Crystals of space group C2/m: refractive index and Poisson's ratio

Using the unnamed code and the PBE method, we computed the refractive index and Poisson's ratio for 9 crystals of space group C2/m, and the table gathers them in one place.

```
crystal       long-wavelength refractive index  Poisson's ratio
Sc4GaN5                                   3.21           0.2324
Sc4AlN5                                   3.19           0.2065
Sc4InN5                                   3.14           0.2207
Sc4In3N7                                  3.10           0.2418
NaLi2Bi3S6                                3.01           0.2679
Na2LiBi3S6                                2.95           0.2621
Cs2LaYZn2Te6                              2.51           0.3006
Sr2SiN2Cl2                                1.88           0.3172
Ba2SiN2Cl2                                1.87           0.3232
```

- The Poisson's ratio ranges from 0.2065 for Sc4AlN5 up to 0.3232 for Ba2SiN2Cl2.
- There is a general tendency in the table for a higher refractive index to go along with a lower Poisson's ratio.
- One exception is Sc4GaN5. Its refractive index of 3.21 is higher than the 3.19 of Sc4AlN5, but its Poisson's ratio, at 0.2324, is higher than that of Sc4AlN5, at 0.2065.